Below are 16 crystals of space group P-4m2 with their c-axis lattice thermal conductivity at 300 K and lattice parameter a. All values are calculated: PBEsol, run in the unnamed plane-wave code.

```
crystal     c-axis lattice thermal conductivity at 300 K (W/(m K))  a (Å)
GaAlAs2                                                         34  4.012
MgZnO2                                                          32  3.238
AlGaIn2P4                                                       28  4.000
Ga3AsP2                                                         27  3.897
Al3AsP2                                                         26  3.916
In3AsP2                                                         22  4.208
Ga2SbP                                                          20  4.077
ZnSnAs2                                                         16  4.152
AlGaIn2As4                                                      13  4.158
ZnSnSb2                                                         11  4.466
AlGaIn2Sb4                                                      10  4.482
InCuTe2                                                          8  4.382
InCuSe2                                                          8  4.101
Zn3CdSe4                                                         6  4.049
Mg4Te3Se                                                         6  4.477
Hg4Te3Se                                                         1  4.548
```

The c-axis lattice thermal conductivity at 300 K ranges from 1 W/(m K) for Hg4Te3Se to 34 W/(m K) for GaAlAs2. Where the c-axis lattice thermal conductivity at 300 K is higher, the lattice parameter a is mostly smaller. Compare In3AsP2 and Zn3CdSe4. The c-axis lattice thermal conductivity at 300 K of In3AsP2 is higher (22 W/(m K) against 6 W/(m K)), but its lattice parameter a, 4.208 Å, is larger than that of Zn3CdSe4, 4.049 Å. Whether each of these crystals can be made is open. Calculations of this kind do not answer it, and some crystals are purely theoretical.